This table gives density and mean nearest-neighbour distance for 12 crystals of two elements. None of these values are measured. They come from SevenNet-0 calculations carried out in SevenNet. The mean atomic mass is included for reference. It is fixed by the formula, not computed.

| crystal | mean atomic mass (u) | density (g/cm³) | mean nearest-neighbour distance (Å) |
|---|---|---|---|
| K3Bi2 (C2/c) | 107 | 4.2 | 3.44 |
| Ge3Sn5 (P-43m) | 101 | 5.3 | 2.73 |
| NiO (CsCl type) | 37 | 7.2 | 2.23 |
| Co5Ru (P2/m) | 66 | 9.7 | 2.47 |
| AgP2 (P2_1/c) | 57 | 5.0 | 2.30 |
| FeRu (R-3m) | 78 | 10.7 | 2.54 |
| Sr2Ge (P6_3/mmc) | 83 | 4.2 | 3.33 |
| CdS (rock salt) | 72 | 5.7 | 2.75 |
| NiCu (Cmmm) | 61 | 9.0 | 2.45 |
| Cu3Sn (P6_3/mmc) | 77 | 8.9 | 2.64 |
| HfS2 (P2_1/c) | 81 | 6.7 | 2.55 |
| ReW3 (Pm-3n) | 184 | 19.0 | 2.60 |

The mean nearest-neighbour distance is largest for K3Bi2 (3.44 Å) and smallest for NiO (2.23 Å). Crystals with a higher mean atomic mass mostly have a larger mean nearest-neighbour distance as well, though this is a tendency and not a strict rule. HfS2 and CdS go against this trend. HfS2 has the higher mean atomic mass of the two (81 u against 72 u), yet its mean nearest-neighbour distance (2.55 Å) is smaller than that of CdS (2.75 Å).